For 6 magnesium vacancies in crystals that contain phosphorus, the table gives outward shift of the neighbours and maximum shift of a host atom as calculated with PBEsol in VASP 6.6.1.

| crystal | crystal structure | defect | mean outward shift of neighbours (Å) | max. shift of a host atom (Å) |
|---|---|---|---|---|
| Mg3Sb2P4 | P-43m | Mg vacancy, cell of 35 atoms | 0.40 | 0.740 |
| Mg2P2O7 | C2/m | Mg vacancy, cell of 32 atoms | 0.38 | 0.764 |
| Mg3P2 | P-3m1 | Mg vacancy (6-fold site), cell of 29 atoms | 0.13 | 0.234 |
| Mg3AsP | Pmm2 | Mg vacancy (site 1 of 3), cell of 29 atoms | 0.12 | 0.274 |
| MgCd2AsP | P3m1 | Mg vacancy, cell of 29 atoms | 0.07 | 0.180 |
| MgCuP | Pnma | Mg vacancy, cell of 23 atoms | −0.01 | 0.100 |

The largest maximum shift of a host atom in the table belongs to the Mg vacancy in Mg2P2O7, 0.764 Å, the smallest to the Mg vacancy in MgCuP, 0.100 Å. A larger maximum shift of a host atom tends to go with a larger outward shift of the neighbours. Exceptions exist. For the Mg vacancy in Mg2P2O7, the maximum shift of a host atom is 0.764 Å and the outward shift of the neighbours 0.38 Å, for the Mg vacancy in Mg3Sb2P4 they are 0.740 Å and 0.40 Å, so the maximum shift of a host atom of the Mg vacancy in Mg2P2O7 is larger while its outward shift of the neighbours is smaller.